**Computed longitudinal speed of sound and volume per atom of crystals of space group P-3m1**

Here we have 14 crystals of space group P-3m1, and for each of them the longitudinal speed of sound and volume per atom as calculated with PET-OMat-S. The calculations were run in UPET.

| crystal | longitudinal speed of sound (km/s) | volume per atom (Å³) |
|---|---|---|
| ZrWMo2N4 | 7.5 | 10.6 |
| MnMoP2 | 6.8 | 13.6 |
| BaSr2Fe3O9 | 6.4 | 12.3 |
| Sc2Al3Ni | 5.8 | 16.8 |
| MgVAsP | 5.6 | 17.0 |
| Ni2SeS | 4.6 | 14.4 |
| NiAg | 4.2 | 14.4 |
| Ni3CuAu2Sn6 | 3.8 | 19.5 |
| ZnFe2HgSb4 | 3.7 | 20.8 |
| CoAgSn2 | 3.7 | 20.3 |
| MnCrSe2 | 3.6 | 18.9 |
| InCu2Ag | 3.5 | 16.6 |
| MgPb2Te2Se | 3.2 | 30.6 |
| SnPb2Te2Se | 3.0 | 32.8 |

Of all the crystals listed, SnPb2Te2Se has the largest volume per atom (32.8 Å³) and ZrWMo2N4 the smallest (10.6 Å³). The longitudinal speed of sound and the volume per atom tend to run against each other. Where the longitudinal speed of sound is higher, the volume per atom is mostly smaller.

The tendency does not always hold. For Ni3CuAu2Sn6 the longitudinal speed of sound is 3.8 km/s, for InCu2Ag it is 3.5 km/s. The volume per atom of Ni3CuAu2Sn6 is 19.5 Å³, which is larger than the 16.6 Å³ of InCu2Ag. Grouping by whether they contain selenium, we find a mean volume per atom of 24.2 Å³ for the 4 that do and 16.2 Å³ for those that do not.

A calculation of this kind does not establish that each crystal can be made, and some of these are known only on paper.